**Tabulated formation energy, density and mean nearest-neighbour distance of crystals that contain antimony**

For 19 crystals that contain antimony, the formation energy, density and mean nearest-neighbour distance were calculated with PBE in VASP 6.6.1. The values are collected in the following table. The mean atomic mass in the table is not a calculated result but follows directly from the chemical formula.

| crystal | structure | formation energy (eV/atom) | density (g/cm³) | mean atomic mass (u) | mean nearest-neighbour distance (Å) |
|---|---|---|---|---|---|
| In2Au4Pd3Sb3 | P3m1 | −0.02 | 9.95 | 141.8 | 2.7424 |
| GaIn3Au3Sb | R3m | −0.11 | 9.79 | 140.9 | 2.8395 |
| InSbTe2Se | Imm2 | −0.11 | 6.34 | 114.2 | 3.0440 |
| AlGa2In3Sb6 | P1 | −0.12 | 5.18 | 103.5 | 2.7335 |
| Ga3InSb4 | Pmm2 | −0.14 | 5.32 | 101.4 | 2.7150 |
| In4SbAs3 | Cm | −0.20 | 5.35 | 100.7 | 2.7024 |
| RuSbAs | Pmn2_1 | −0.28 | 8.47 | 99.3 | 2.5350 |
| AlGaInSb3 | P3m1 | −0.12 | 4.96 | 96.1 | 2.7219 |
| Al2Ga2InSb5 | Imm2 | −0.15 | 4.86 | 91.7 | 2.7082 |
| Al2GaInSb4 | Pm | −0.13 | 4.76 | 90.7 | 2.7115 |
| Al2InBSb4 | P3m1 | 0.16 | 4.82 | 83.3 | 2.5750 |
| In3SbN2 | I-4m2 | 0.26 | 6.31 | 82.4 | 2.3361 |
| Al2In2SbAs3 | Fmm2 | −0.28 | 4.68 | 78.8 | 2.5694 |
| Al5GaSb6 | P31m | −0.16 | 4.28 | 77.9 | 2.6932 |
| Ga4SbAs5 | Cm | −0.21 | 5.20 | 77.5 | 2.5167 |
| AlNi2Sb | P4mm | −0.21 | 7.36 | 66.5 | 2.4670 |
| Sb4PClO4 | C2/m | −0.88 | 5.72 | 61.7 | 2.2777 |
| GaInSb2N4 | R3m | 0.47 | 6.21 | 60.5 | 2.1278 |
| Al3SbAs2O12 | C2 | −1.95 | 3.31 | 30.3 | 1.7380 |

In general, a higher mean atomic mass goes with a larger mean nearest-neighbour distance, although the trend is not strict. The comparison of RuSbAs with Al2GaInSb4 departs from the trend: the mean atomic mass is 99.3 u for RuSbAs and 90.7 u for Al2GaInSb4, but the mean nearest-neighbour distance is 2.5350 Å and 2.7115 Å, so RuSbAs has the smaller value.

In2Au4Pd3Sb3 and InSbTe2Se form a further exception: the higher mean atomic mass belongs to In2Au4Pd3Sb3 (141.8 u compared with 114.2 u), yet its mean nearest-neighbour distance is smaller (2.7424 Å compared with 3.0440 Å). The mean nearest-neighbour distance ranges from 1.7380 Å for Al3SbAs2O12 to 3.0440 Å for InSbTe2Se.

Densities calculated with PBE usually come out slightly low, because the volumes are slightly larger than measured.